Calculated values of formation energy and lattice parameter a, crystals of space group P-6m2 that contain selenium

Below are the formation energy and lattice parameter a of 14 crystals of space group P-6m2 that contain selenium. All values come from LDA calculations run in CP2K.

```
crystal	formation energy (eV/atom)	a (Å)
Mo2TeSe3	-0.538	3.33
VAsSe4	-0.268	3.33
Zr4SeC2S	-1.476	3.39
VTeSe	-0.494	3.40
Sc2CuSeS3	-1.421	3.70
Cu3SeS2	-0.271	3.77
Al2TeSe	-0.512	3.88
GaInTeSe	-0.413	4.01
AlGaIn2Se6	-0.470	4.15
Ti2P4Se	-0.089	4.19
Cd4P2Se	-0.027	4.41
Cd4As2Se	-0.062	4.51
Na6SeC	0.198	4.79
Na6SiSe	-0.283	5.07
```

For Zr4SeC2S and VTeSe, the lattice parameter a hardly differs (3.39 Å against 3.40 Å), whereas the formation energy differs markedly (−1.476 eV/atom against −0.494 eV/atom). As a rule, the formation energy rises as the lattice parameter a rises, although individual crystals deviate. The tendency does not hold for Al2TeSe and VAsSe4. Although Al2TeSe has a larger lattice parameter a (3.88 Å against 3.33 Å), its formation energy is lower (−0.512 eV/atom against −0.268 eV/atom).